Computed band gap and effective hole mass for crystals that contain magnesium

Listed below are 7 crystals that contain magnesium together with their band gap and effective hole mass, as calculated with BLYP using SIESTA 5.4.2. Structural relaxation preceded these calculations and was performed with PBEsol. The mean atomic mass follows from the chemical formula, so it does not depend on the calculations.

```
crystal            band gap (eV)  mean atomic mass (u)  hole mass (mₑ)
MgPb6Se7 (R-3m)             0.45                   130           0.132
MgZnAlGa3O8 (R3m)           3.32                    32           2.563
Mg2AlGa3O8 (R-3m)           3.64                    29           1.488
MgGeO3 (R-3)                3.89                    29           1.974
Mg2GeO4 (P-3m1)             3.58                    26           4.629
Mg2TiO4 (P-3m1)             4.46                    23           2.696
Mg2SiO4 (P-3m1)             4.95                    20           3.443
```

Crystals with a larger band gap tend to have a lower mean atomic mass. One counterexample is MgGeO3, whose band gap of 3.89 eV is larger than that of Mg2GeO4 (3.58 eV). Its mean atomic mass of 29 u is nevertheless higher than the 26 u found for Mg2GeO4. Of all entries, Mg2SiO4 shows the largest band gap and MgPb6Se7 the smallest, with values of 4.95 eV and 0.45 eV. As is usual for BLYP, the calculated band gaps tend to be smaller than measured values.